### Table of gap between filled and empty levels, outward shift of the neighbours, maximum shift of a host atom and defect formation energy for oxygen vacancies

The gap between filled and empty levels, outward shift of the neighbours, maximum shift of a host atom and defect formation energy reported here for 7 oxygen vacancies are calculated values. I obtained them with r2SCAN, as implemented in VASP, and list them in the table.

```
crystal    crystal structure                                               defect  gap between filled and empty levels (eV)  mean outward shift of neighbours (Å)  max. shift of a host atom (Å)  defect formation energy (eV)
VSO5                    P4/n            O vacancy (1-fold site), cell of 27 atoms                                       0.7                                   0.6                           0.62                          2.93
Ga2CdO4               spinel                          O vacancy, cell of 27 atoms                                       1.1                                  -0.1                           0.56                          4.27
Ba2ZrSnO6             P4/mmm  O vacancy (next to 1 Sn and 1 Zr), cell of 29 atoms                                       2.0                                   0.0                           0.30                          4.82
Mg4ZnCdO6               P2/m            O vacancy (site 2 of 4), cell of 23 atoms                                       2.2                                   0.0                           0.29                          4.77
ZrSiO4                I4_1/a                          O vacancy, cell of 23 atoms                                       2.5                                  -0.2                           0.19                          6.22
MgZnO2                Pmc2_1            O vacancy (site 2 of 2), cell of 31 atoms                                       2.7                                  -0.1                           0.27                          5.22
Si2GeSnO8                 C2            O vacancy (site 3 of 4), cell of 23 atoms                                       3.9                                  -0.3                           0.58                          4.21
```

The gap between filled and empty levels and the outward shift of the neighbours broadly run against each other in this table. A larger gap between filled and empty levels usually comes with a smaller outward shift of the neighbours. I find a departure from this tendency in the O vacancy in Mg4ZnCdO6 and the O vacancy in Ga2CdO4. The gap between filled and empty levels is 2.2 eV for the O vacancy in Mg4ZnCdO6 and 1.1 eV for the O vacancy in Ga2CdO4, so it is larger for the O vacancy in Mg4ZnCdO6, yet the outward shift of the neighbours of the O vacancy in Mg4ZnCdO6, 0.0 Å, is larger than the -0.1 Å of the O vacancy in Ga2CdO4. I find the largest gap between filled and empty levels for the O vacancy in Si2GeSnO8 (3.9 eV) and the smallest gap between filled and empty levels for the O vacancy in VSO5 (0.7 eV).